Table of density and band gap: crystals that contain oxygen

I computed the density and band gap for 11 crystals that contain oxygen with PBEsol, using VASP, and collect the results in the following table. PBEsol usually underestimates band gaps compared with measurement.

```
crystal             density (g/cm³)  band gap (eV)
Ca2TaGaO6 (I4/m)              6.153            4.3
Zr3GeO8 (P2/m)                5.501            2.3
YNbPb2O6 (Fm-3m)              7.965            2.2
BaFe2O4 (P6_322)              4.812            1.6
HfGe2SnO6 (P4/mmm)            6.822            1.5
AlIn3Cu4O8 (C2/m)             6.135            0.5
Hf2SO (P-6m2)                11.973            0.0
InWO4 (Cmmm)                  8.300            0.0
Ba2CuWO6 (I4/mmm)             7.768            0.0
MgCdCu2O4 (Pm)                5.485            0.0
TiVO4 (Pmmm)                  4.500            0.0
```

Sorting the crystals by band gap does not bring their density into any recognisable order. Of the crystals in the table, 3 contain copper. Their mean band gap is 0.2 eV, against 1.5 eV for the remaining ones.